Results for gallium-doped crystals that contain silicon: substitution energy and change in volume per atom

For 9 gallium-doped crystals that contain silicon, the table gives the substitution energy and change in volume per atom as calculated with SevenNet-l3i5 in SevenNet.

```json
[
  {"crystal": "YSi2", "crystal structure": "I4_1/amd", "defect": "Ga-doped, cell of 54 atoms", "substitution energy (eV)": -0.356, "change in volume (%)": 0.1},
  {"crystal": "SiGe", "crystal structure": "zinc blende", "defect": "Ga-doped, cell of 32 atoms", "substitution energy (eV)": -0.026, "change in volume (%)": 0.6},
  {"crystal": "CePd2Si2", "crystal structure": "I4/mmm", "defect": "Ga-doped, −1.6% biaxial strain in the (001) plane, cell of 25 atoms", "substitution energy (eV)": 0.472, "change in volume (%)": 0.6},
  {"crystal": "SrSi2", "crystal structure": "P4_332", "defect": "Ga-doped, cell of 24 atoms", "substitution energy (eV)": -0.219, "change in volume (%)": 0.7},
  {"crystal": "Co2NiSi6", "crystal structure": "P-3m1", "defect": "Ga-doped, cell of 36 atoms", "substitution energy (eV)": 0.547, "change in volume (%)": 0.8},
  {"crystal": "Si5Ge3", "crystal structure": "R3m", "defect": "Ga-doped, cell of 32 atoms", "substitution energy (eV)": 0.133, "change in volume (%)": 0.8},
  {"crystal": "TaSi5C6", "crystal structure": "P3m1", "defect": "Ga-doped, cell of 48 atoms", "substitution energy (eV)": 1.629, "change in volume (%)": 0.9},
  {"crystal": "CoNiSi4", "crystal structure": "Pmmn", "defect": "Ga-doped, cell of 24 atoms", "substitution energy (eV)": 0.311, "change in volume (%)": 1.0},
  {"crystal": "Si3N4", "crystal structure": "P6_3/m", "defect": "Ga-doped, cell of 28 atoms", "substitution energy (eV)": 3.423, "change in volume (%)": 2.4}
]
```

On the whole, the substitution energy rises with the change in volume per atom, though not in every case. An exception is Ga-doped Si5Ge3: its change in volume per atom is larger than that of Ga-doped CePd2Si2 (0.8 % against 0.6 %), yet its substitution energy is lower (0.133 eV against 0.472 eV). At the extremes of change in volume per atom stand Ga-doped Si3N4 with 2.4 % and Ga-doped YSi2 with 0.1 %. Defect energies are given for neutral defects, with atoms exchanged with the pure elements.